Table: mean nearest-neighbour distance, formation energy and lattice parameter c of crystals of space group I-4m2 that contain arsenic

The following table covers 10 crystals of space group I-4m2 that contain arsenic. It shows their calculated mean nearest-neighbour distance, formation energy and lattice parameter c, obtained with PBE+D3(BJ) in GPAW 26.7.0.

```
crystal,mean nearest-neighbour distance (Å),formation energy (eV/atom),c (Å)
In3SbAs2,2.682,-0.12,18.66
In3As2P,2.602,-0.19,18.06
GaIn2As3,2.564,-0.21,17.93
Ga3BiAs2,2.535,-0.14,17.73
Ga3SbAs2,2.513,-0.22,17.48
Al3SbAs2,2.503,-0.28,17.45
Al2GaAs3,2.457,-0.38,17.03
Ga3As2P,2.428,-0.32,16.86
Al3As2P,2.415,-0.46,16.79
Al2GaAs2P,2.417,-0.42,16.77
```

The largest lattice parameter c in this set belongs to In3SbAs2, and the smallest lattice parameter c belongs to Al2GaAs2P. Their values are 18.66 Å and 16.77 Å. Sorting the rows by mean nearest-neighbour distance reveals a pattern. Crystals whose mean nearest-neighbour distance is larger tend to have a lattice parameter c that is larger, though not in every case. Not every pair fits. Compare Al2GaAs2P (mean nearest-neighbour distance 2.417 Å, lattice parameter c 16.77 Å) with Al3As2P (mean nearest-neighbour distance 2.415 Å, lattice parameter c 16.79 Å). The mean nearest-neighbour distance is larger for Al2GaAs2P, and yet the lattice parameter c is smaller.